Table of density of states near the Fermi level and net spin moment per atom for crystals that contain strontium

The density of states near the Fermi level and net spin moment per atom of 12 crystals that contain strontium are listed below. They were computed with VASP, using LDA.

| crystal | structure | DOS within 0.2 eV of the Fermi level (states/eV per atom) | net moment per atom (μB) |
|---|---|---|---|
| Sr2CuWO6 | Fm-3m | 0.2 | 0.10 |
| Sr2MnMoO6 | P4/mmm | 0.3 | 0.25 |
| Sr2HfRuO6 | I4/m | 0.3 | 0.20 |
| SrFe2PbO6 | P4/mmm | 0.3 | 0.65 |
| Sr2TiMnS6 | Fm-3m | 0.3 | 0.28 |
| SrFeSO2 | P4/mmm | 0.4 | 0.69 |
| Sr2MgReO6 | Fm-3m | 0.4 | 0.00 |
| SrZrFe2O6 | P4/mmm | 0.6 | 0.32 |
| Sr2MnCoO6 | P4/mmm | 0.6 | 0.48 |
| SrCoSO2 | P4/mmm | 0.8 | 0.49 |
| SrRuO3 | I4/mcm | 0.8 | 0.17 |
| SrNi5 | P6/mmm | 1.4 | 0.00 |

If only the 3 crystals that contain iron are counted, the mean net spin moment per atom is 0.55 μB. The other crystals give a mean of 0.22 μB. Knowing the net spin moment per atom of a crystal here says little about its density of states near the Fermi level.

These results say nothing about whether each crystal can be made. Some have so far only been described on paper.